Calculated formation energy, mean nearest-neighbour distance and elastic constant C11 for crystals that contain sodium

For 8 crystals that contain sodium, the formation energy, mean nearest-neighbour distance and elastic constant C11 were calculated with WC in SIESTA 5.4.2. The results are listed in the table below.

| crystal | formation energy (eV/atom) | mean nearest-neighbour distance (Å) | C11 (GPa) |
|---|---|---|---|
| NaGe2 (CdI2 type) | −0.0548 | 2.71 | 88.0 |
| Na7AgO4 (R-3m) | −0.9892 | 2.12 | 51.4 |
| NaLiCu2Se2 (P4mm) | −0.6345 | 2.64 | 99.2 |
| KNaHI (P4mm) | −0.9041 | 2.63 | 27.5 |
| Na4HgAs2 (R-3m) | −0.4237 | 2.78 | 43.8 |
| Na4HgSb2 (R-3m) | −0.3634 | 2.96 | 38.8 |
| NaAuCl2 (P4/mmm) | −1.0097 | 2.73 | 58.9 |
| NaSbSe2 (R-3m) | −0.6905 | 2.93 | 81.9 |

The table shows no clear relation between formation energy and elastic constant C11. NaLiCu2Se2 has the highest elastic constant C11 in the table (99.2 GPa). The lowest elastic constant C11 is found for KNaHI (27.5 GPa).